# Computed density of states near the Fermi level, formation energy, lattice parameter a and density in crystals of space group Im-3m

Here we consider 14 crystals of space group Im-3m and report their density of states near the Fermi level, formation energy, lattice parameter a and density, which were calculated at the PBEsol level with VASP.

| crystal | DOS within 0.2 eV of the Fermi level (states/eV per atom) | formation energy (eV/atom) | a (Å) | density (g/cm³) |
|---|---|---|---|---|
| CoRu7 | 1.8 | 0.6137 | 5.99 | 11.9 |
| Ni7Ru | 1.8 | 0.1875 | 5.59 | 9.7 |
| Co7Ru | 1.5 | 0.2073 | 5.62 | 9.6 |
| Ti3Co5 | 1.5 | -0.2801 | 5.74 | 7.7 |
| Ni3Ru5 | 1.3 | 0.3921 | 5.84 | 11.3 |
| Co3Cu5 | 1.0 | 0.2484 | 5.60 | 9.3 |
| RuMo7 | 1.0 | 0.0724 | 6.23 | 10.6 |
| Ti3AlCu4 | 0.9 | -0.1048 | 6.04 | 6.4 |
| FeMo7 | 0.7 | 0.0635 | 6.19 | 10.2 |
| Fe7W | 0.6 | 0.0228 | 5.68 | 10.4 |
| Al4CoNi3 | 0.6 | -0.6540 | 5.71 | 6.1 |
| WMo7 | 0.6 | -0.0084 | 6.27 | 11.5 |
| Al3Ni4Pt | 0.5 | -0.5879 | 5.78 | 8.8 |
| Ga4CoIr3 | 0.4 | -0.3659 | 5.98 | 14.2 |

A higher density of states near the Fermi level generally goes along with a higher formation energy in this set. Among the departures from this tendency is Ti3Co5. Its density of states near the Fermi level of 1.5 states/eV per atom exceeds the 0.7 states/eV per atom of FeMo7, whereas its formation energy (-0.2801 eV/atom) is lower than the 0.0635 eV/atom found for FeMo7. For the 5 entries that contain ruthenium, the mean density of states near the Fermi level comes to 1.5 states/eV per atom. The other entries average 0.8 states/eV per atom.